Below are 6 crystals of space group Pmmm. The electron–phonon coupling constant, density and longitudinal speed of sound in the table come from PBEsol calculations run in the unnamed plane-wave code.

| crystal | electron–phonon coupling λ | density (g/cm³) | longitudinal speed of sound (km/s) |
|---|---|---|---|
| TiCu2Mo | 0.83 | 8.4 | 5.590 |
| HfTa3C4 | 0.67 | 14.2 | 6.617 |
| Ta2CoNi | 0.65 | 14.5 | 4.649 |
| TiTaAl2 | 0.46 | 7.3 | 5.702 |
| CoNiMo2 | 0.31 | 10.2 | 6.568 |
| Ag3Pt | 0.15 | 13.4 | 3.986 |

There is no clear trend between the density and the longitudinal speed of sound here. The extremes of the density are Ta2CoNi at 14.5 g/cm³ and TiTaAl2 at 7.3 g/cm³.